The table below lists the maximum gap near the Fermi level, change in volume per atom and distance to the site's neighbours of 6 point defects in crystals that contain antimony, all calculated with r2SCAN in the unnamed code.

```
crystal    crystal structure                      defect  max. gap near the Fermi level (eV)  change in volume (%)  mean distance to neighbours (Å)
Na2BiSbO4                 C2  Cl-doped, cell of 32 atoms                                 1.6                  5.74                             2.70
AlSb             zinc blende  As-doped, cell of 54 atoms                                 0.6                  0.51                             2.79
AlGaInSb3                 Cm  Se-doped, cell of 36 atoms                                 0.5                  0.13                             2.70
InSb             zinc blende  Mo-doped, cell of 32 atoms                                 0.3                 -0.97                             2.66
ZnSnSb2                I-42d  Al-doped, cell of 40 atoms                                 0.3                 -1.17                             2.68
CdSbO3                    R3  Ga-doped, cell of 40 atoms                                 1.4                 -1.47                             2.10
```

The change in volume per atom tends to follow the distance to the site's neighbours. Crystals whose distance to the site's neighbours is larger mostly show a larger change in volume per atom, though not in every case. The tendency does not hold for As-doped AlSb and Cl-doped Na2BiSbO4. Here the crystal with the larger distance to the site's neighbours, As-doped AlSb (2.79 Å against 2.70 Å), has the smaller change in volume per atom: 0.51 % against 5.74 %. The largest change in volume per atom in the table belongs to Cl-doped Na2BiSbO4 (5.74 %), the smallest to Ga-doped CdSbO3 (-1.47 %). In distance to the site's neighbours, Cl-doped Na2BiSbO4 and Al-doped ZnSnSb2 are almost alike, at 2.70 Å and 2.68 Å. In change in volume per atom they are not: Cl-doped Na2BiSbO4 has 5.74 %, Al-doped ZnSnSb2 has -1.17 %.